# Crystals of space group I4/mmm compared by density and volume per atom

Here we compare 19 crystals of space group I4/mmm by their density and volume per atom. The values are not measured but calculated, with SevenNet-l3i5 in SevenNet 0.13.0. The mean atomic mass follows from the formula of each crystal and is not among the calculated results.

```
crystal	mean atomic mass (u)	density (g/cm³)	volume per atom (Å³)
Ca4CI4	75.5	4.21	29.790
In4Ni	103.6	7.61	22.606
LiTlAg2	106.8	9.29	19.083
Hf2Cu	140.2	12.43	18.720
Ba3In2O6	67.1	6.14	18.120
LaNi2P2	63.6	6.84	15.455
ScCu2	57.3	6.24	15.253
AlPd7	96.5	10.55	15.193
NbSi2	49.7	5.65	14.596
TaSi2	79.0	9.04	14.520
MoSi2	50.7	6.19	13.610
HfCo2Si2	70.5	8.74	13.389
Nd2NiO4	58.7	7.39	13.194
Co2Ni3Si10	38.3	4.86	13.100
VSi2	35.7	4.63	12.803
LiLaTi4Pb2O12	47.2	6.44	12.159
YSc2GaN4	38.1	5.25	12.052
TiIn2Co5N2	60.0	8.36	11.927
FeNi2	57.7	8.43	11.368
```

The volume per atom ranges from 11.368 Å³ for FeNi2 to 29.790 Å³ for Ca4CI4. Crystals with a larger volume per atom mostly have a higher mean atomic mass as well. Compare ScCu2 with HfCo2Si2. The volume per atom of ScCu2 is 15.253 Å³, that of HfCo2Si2 13.389 Å³, and yet the mean atomic mass of ScCu2 (57.3 u) is lower than that of HfCo2Si2 (70.5 u). Along VSi2 12.803 Å³, NbSi2 14.596 Å³, TaSi2 14.520 Å³, where one element moves down its group while the rest stay the same, the volume per atom follows no consistent direction.